**Formation energy and volume per atom for a set of crystals of space group Immm**

This file holds formation energy and volume per atom for 11 crystals of space group Immm. The values come from PBE calculations run in VASP. Mean atomic mass comes from the chemical formula, not from the calculations.

| crystal | formation energy (eV/atom) | volume per atom (Å³) | mean atomic mass (u) |
|---|---|---|---|
| SnBi2Se3 | −0.246 | 28.4 | 129 |
| TmFeSn2 | −0.228 | 21.9 | 116 |
| Nd3CoB4 | −0.015 | 16.8 | 67 |
| PrEr2Mn12 | 0.081 | 14.8 | 76 |
| Ni5Cu2Au8 | 0.060 | 14.8 | 133 |
| NdGa6Fe6 | −0.282 | 14.5 | 69 |
| YIn2N3 | −0.376 | 13.6 | 60 |
| YSc4N5 | −1.839 | 12.2 | 34 |
| Hf2Nb3CN4 | −1.206 | 11.3 | 70 |
| ZrMo4N5 | −0.460 | 10.7 | 55 |
| Ti3GeO8 | −2.664 | 10.5 | 29 |

Sorting by volume per atom roughly sorts by formation energy too. Crystals with a larger volume per atom mostly have a higher formation energy. Compare SnBi2Se3 and PrEr2Mn12. SnBi2Se3 has the larger volume per atom, 28.4 Å³ against 14.8 Å³. But its formation energy is lower, −0.246 eV/atom against 0.081 eV/atom. ZrMo4N5 and Ti3GeO8 are close in volume per atom, with 10.7 Å³ and 10.5 Å³. Still, their values of formation energy are far apart, −0.460 eV/atom and −2.664 eV/atom. The highest formation energy belongs to PrEr2Mn12 (0.081 eV/atom). The lowest formation energy belongs to Ti3GeO8 (−2.664 eV/atom).